VASP calculations with PBEsol give the band gap and maximum zone-centre phonon frequency without LO shift listed here for 10 crystals that contain lead.

| crystal | band gap (eV) | max. phonon at Γ, no LO shift (cm⁻¹) |
|---|---|---|
| Li8PbO6 (R-3) | 2.54 | 610.19 |
| SrPbSe2 (R-3m) | 1.37 | 145.76 |
| Na2SnPbI6 (P4/mmm) | 0.50 | 125.22 |
| MgPb2S3 (P-3m1) | 0.31 | 278.91 |
| Pb6TeSe2S3 (C2/m) | 0.23 | 193.31 |
| PbS2 (rutile) | 0.00 | 296.91 |
| SnPbC2 (P3m1) | 0.00 | 624.43 |
| CdPb3Te3Se (Pmmm) | 0.00 | 125.69 |
| Pb3Sb (Pm) | 0.00 | 77.22 |
| CaMg2Pb (P4/mmm) | 0.00 | 206.02 |

In this table the band gap and the maximum zone-centre phonon frequency without LO shift show no clear relation. The maximum zone-centre phonon frequency without LO shift is highest for SnPbC2, at 624.43 cm⁻¹, and lowest for Pb3Sb, at 77.22 cm⁻¹.